Here we collect calculated values of the mean nearest-neighbour distance and density for 8 crystals that contain cobalt. Every value comes from PBE calculations run in VASP.

| crystal | mean nearest-neighbour distance (Å) | density (g/cm³) |
|---|---|---|
| Ba2Mg3Hf2Co2 (P2/m) | 2.82 | 6.02 |
| CoRu (P2/m) | 2.54 | 10.84 |
| Ti2CoSi (F-43m) | 2.61 | 5.57 |
| CoNiAs2 (Pmma) | 2.42 | 7.85 |
| ZrHfCo4Si3Ge (Amm2) | 2.37 | 8.00 |
| FeCo2NiPt4 (P-4m2) | 2.61 | 15.48 |
| FeCoNi2B4 (Cm) | 1.95 | 7.17 |
| NdCoO3 (cubic perovskite) | 2.05 | 7.64 |

The mean nearest-neighbour distance and the density show no obvious connection across these crystals.